## Crystals with the rutile structure: calculated lattice parameter c, density and volume per atom

The following table reports calculated lattice parameter c, density and volume per atom for 11 crystals with the rutile structure, obtained with SevenNet-l3i5 in SevenNet. The mean atomic mass is determined by the composition and is therefore not an outcome of the calculations.

```json
[
  {"crystal": "NbS2", "mean atomic mass (u)": 52.3, "c (Å)": 3.3519, "density (g/cm³)": 4.229, "volume per atom (Å³)": 20.55},
  {"crystal": "TiO2", "mean atomic mass (u)": 26.6, "c (Å)": 2.9702, "density (g/cm³)": 4.131, "volume per atom (Å³)": 10.70},
  {"crystal": "TiS2", "mean atomic mass (u)": 37.3, "c (Å)": 3.4364, "density (g/cm³)": 3.108, "volume per atom (Å³)": 19.95},
  {"crystal": "SnO2", "mean atomic mass (u)": 50.2, "c (Å)": 3.2428, "density (g/cm³)": 6.615, "volume per atom (Å³)": 12.61},
  {"crystal": "SnF2", "mean atomic mass (u)": 52.2, "c (Å)": 3.8014, "density (g/cm³)": 4.448, "volume per atom (Å³)": 19.50},
  {"crystal": "ZrO2", "mean atomic mass (u)": 41.1, "c (Å)": 3.2866, "density (g/cm³)": 5.116, "volume per atom (Å³)": 13.33},
  {"crystal": "Zr2N", "mean atomic mass (u)": 65.5, "c (Å)": 3.3132, "density (g/cm³)": 6.650, "volume per atom (Å³)": 16.35},
  {"crystal": "ZnF2", "mean atomic mass (u)": 34.5, "c (Å)": 3.1879, "density (g/cm³)": 4.679, "volume per atom (Å³)": 12.23},
  {"crystal": "NbO2", "mean atomic mass (u)": 41.6, "c (Å)": 2.9229, "density (g/cm³)": 5.651, "volume per atom (Å³)": 12.23},
  {"crystal": "NiF2", "mean atomic mass (u)": 32.2, "c (Å)": 3.1185, "density (g/cm³)": 4.656, "volume per atom (Å³)": 11.49},
  {"crystal": "OsO2", "mean atomic mass (u)": 74.1, "c (Å)": 3.2204, "density (g/cm³)": 11.215, "volume per atom (Å³)": 10.97}
]
```

Values of the lattice parameter c span the interval between 2.9229 Å, found for NbO2, and 3.8014 Å, found for SnF2. For the majority of entries, a crystal whose lattice parameter c is larger than that of another also has a larger volume per atom. This trend is not without exceptions. OsO2 has a larger lattice parameter c than NbO2 (3.2204 Å against 2.9229 Å), yet its volume per atom is smaller (10.97 Å³ against 12.23 Å³). SnF2 and NbS2 provide another counterexample, since SnF2 combines the larger lattice parameter c of the two (3.8014 Å vs. 3.3519 Å) with a volume per atom that is smaller than that of NbS2 (19.50 Å³ vs. 20.55 Å³). For the 5 crystals that contain oxygen, we obtain a mean lattice parameter c of 3.1286 Å, while the rest average 3.3682 Å.